For 11 crystals of three elements, the following table gives the mean nearest-neighbour distance, minimum direct gap and density as calculated with r2SCAN in VASP. We did not calculate the mean atomic mass. It is simply worked out from the chemical formula.

| crystal | mean nearest-neighbour distance (Å) | mean atomic mass (u) | minimum direct gap (eV) | density (g/cm³) |
|---|---|---|---|---|
| LiNbO3 (cubic perovskite) | 2.1285 | 29.57 | 2.954 | 4.04 |
| Sc3InN4 (P4/mmm) | 2.2447 | 38.21 | 0.732 | 5.38 |
| MgCuP (Pnma) | 2.4552 | 39.61 | 1.086 | 4.50 |
| NaInO2 (I-42d) | 2.1315 | 42.45 | 1.923 | 4.57 |
| MgSnS3 (Cm) | 2.4962 | 47.84 | 1.369 | 3.59 |
| AgNbO3 (P4mm) | 2.0686 | 49.75 | 2.060 | 6.59 |
| Ag2MoO4 (spinel) | 1.9770 | 53.67 | 2.370 | 6.21 |
| SiSn5C6 (P31m) | 2.0529 | 57.81 | 1.731 | 6.42 |
| V2Pb3O8 (C2) | 1.8776 | 65.50 | 3.143 | 7.14 |
| Ca3BiN (Pm-3m) | 2.6502 | 68.64 | 0.739 | 4.86 |
| In2Pb2O5 (Ima2) | 2.1695 | 80.45 | 1.670 | 8.21 |

On the whole, crystals with a larger minimum direct gap have a smaller mean nearest-neighbour distance, though not every pair follows this. LiNbO3 goes against this: its minimum direct gap is larger than that of SiSn5C6 (2.954 eV against 1.731 eV), yet its mean nearest-neighbour distance is larger (2.1285 Å against 2.0529 Å). Looking down the minimum direct gap column, the largest value belongs to V2Pb3O8 (3.143 eV) and the smallest to Sc3InN4 (0.732 eV).